### Titanium-doped crystals: maximum atomic spin moment and density of states near the Fermi level

For 14 titanium-doped crystals, the maximum atomic spin moment and density of states near the Fermi level were calculated with PBEsol, using VASP, and the results are collected in the following table.

| crystal | crystal structure | defect | max. spin moment of an atom (μB) | DOS within 0.4 eV of the Fermi level (states/eV per atom) |
|---|---|---|---|---|
| AlFe2O4 | spinel | Ti-doped, cell of 28 atoms | 3.76 | 0.445 |
| MnGaCo2 | Heusler | Ti-doped, cell of 32 atoms | 2.73 | 0.574 |
| ScTe | NiAs type | Ti-doped, cell of 36 atoms | 0.92 | 0.796 |
| CaSi2 | R-3m | Ti-doped, cell of 24 atoms | 0.82 | 0.289 |
| CrIr3 | Cu3Au type | Ti-doped, cell of 32 atoms | 1.65 | 0.758 |
| AlNi | CsCl type | Ti-doped, cell of 32 atoms | 0.60 | 0.550 |
| Cr2FeS4 | spinel | Ti-doped, cell of 28 atoms | 2.70 | 0.604 |
| MnPd2 | Pnma | Ti-doped, cell of 24 atoms | 3.80 | 0.531 |
| AuSn | NiAs type | Ti-doped, cell of 32 atoms | 0.66 | 0.447 |
| VBO3 | R-3c | Ti-doped, cell of 40 atoms | 1.98 | 0.429 |
| Hf4N3 | R3m | Ti-doped, cell of 28 atoms | 0.05 | 0.426 |
| MnB2 | P6/mmm | Ti-doped, cell of 24 atoms | 2.17 | 0.345 |
| HfVO4 | Cmmm | Ti-doped, cell of 24 atoms | 1.02 | 0.428 |
| Hf5VC2N4 | Cm | Ti-doped, cell of 36 atoms | 1.09 | 0.315 |

Of the crystals listed, Ti-doped MnPd2 has the largest maximum atomic spin moment, 3.80 μB, and Ti-doped Hf4N3 the smallest, 0.05 μB. Sorting the crystals by density of states near the Fermi level gives no recognizable order in the maximum atomic spin moment. The 3 crystals that contain manganese have a mean maximum atomic spin moment of 2.90 μB, while the others have one of 1.39 μB. Ti-doped VBO3 (density of states near the Fermi level 0.429 states/eV per atom, maximum atomic spin moment 1.98 μB) and Ti-doped Hf4N3 (density of states near the Fermi level 0.426 states/eV per atom, maximum atomic spin moment 0.05 μB) agree closely in the first property and differ clearly in the second.